The table lists the volume per atom and maximum atomic spin moment of 11 crystals that contain cadmium, calculated with PBE in the unnamed plane-wave code.

```json
[
  {"crystal": "MnCdTe2 (Pmmm)", "volume per atom (Å³)": 26.61, "max. spin moment of an atom (μB)": 4.28},
  {"crystal": "CdCuF4 (I4/mcm)", "volume per atom (Å³)": 12.89, "max. spin moment of an atom (μB)": 0.71},
  {"crystal": "Cd3CuO4 (C2/m)", "volume per atom (Å³)": 12.72, "max. spin moment of an atom (μB)": 0.56},
  {"crystal": "CdCu2GeO4 (P-3m1)", "volume per atom (Å³)": 13.72, "max. spin moment of an atom (μB)": 0.19},
  {"crystal": "Cr3AlCd2S8 (R-3m)", "volume per atom (Å³)": 19.64, "max. spin moment of an atom (μB)": 2.71},
  {"crystal": "CrAlCdS4 (Imma)", "volume per atom (Å³)": 19.71, "max. spin moment of an atom (μB)": 2.69},
  {"crystal": "MgCd2CoO4 (P3m1)", "volume per atom (Å³)": 14.34, "max. spin moment of an atom (μB)": 2.37},
  {"crystal": "Cd2Co3Cu3N2 (P-4m2)", "volume per atom (Å³)": 11.90, "max. spin moment of an atom (μB)": 0.95},
  {"crystal": "VCrCd2Pt2 (Cm)", "volume per atom (Å³)": 20.04, "max. spin moment of an atom (μB)": 3.35},
  {"crystal": "ZnCdCu2F8 (I422)", "volume per atom (Å³)": 12.02, "max. spin moment of an atom (μB)": 0.71},
  {"crystal": "ZnCdCu2F8 (Cccm)", "volume per atom (Å³)": 12.00, "max. spin moment of an atom (μB)": 0.71}
]
```

No crystal here exceeds MnCdTe2 in volume per atom, and none falls below Cd2Co3Cu3N2. The maximum atomic spin moment and the volume per atom mostly rise together: crystals with a larger maximum atomic spin moment usually show a larger volume per atom.

Cd2Co3Cu3N2 and CdCu2GeO4 go against this tendency: Cd2Co3Cu3N2 has the larger maximum atomic spin moment of the two (0.95 μB against 0.19 μB), yet its volume per atom, 11.90 Å³, is smaller than that of CdCu2GeO4, 13.72 Å³. Averaged over the 6 crystals that contain copper, the volume per atom is 12.54 Å³. Over the remaining crystals it is 20.07 Å³.